## Crystals of space group Pmma compared by volume per atom and formation energy

Using SIESTA 5.4.2 at the PBE level, the volume per atom and formation energy were obtained for 9 crystals of space group Pmma. They are listed below.

```
crystal,volume per atom (Å³),formation energy (eV/atom)
TaNbSi4,15.2,-0.34
InCu3O2,16.1,-0.35
ZnCdPbO4,14.4,-1.11
ZrTaSi4,16.0,-0.46
ZrTiO4,13.2,-3.28
TaSbO5,14.5,-1.84
ZnCdGeO4,12.3,-1.36
TiTaSi4,14.8,-0.42
HfTaSi4,15.8,-0.41
```

Crystals with a larger volume per atom mostly have a higher formation energy as well. The tendency does not hold for ZrTaSi4 and TaNbSi4. Although ZrTaSi4 has the larger volume per atom of the two (16.0 Å³, 15.2 Å³), its formation energy of -0.46 eV/atom is lower than the -0.34 eV/atom of TaNbSi4.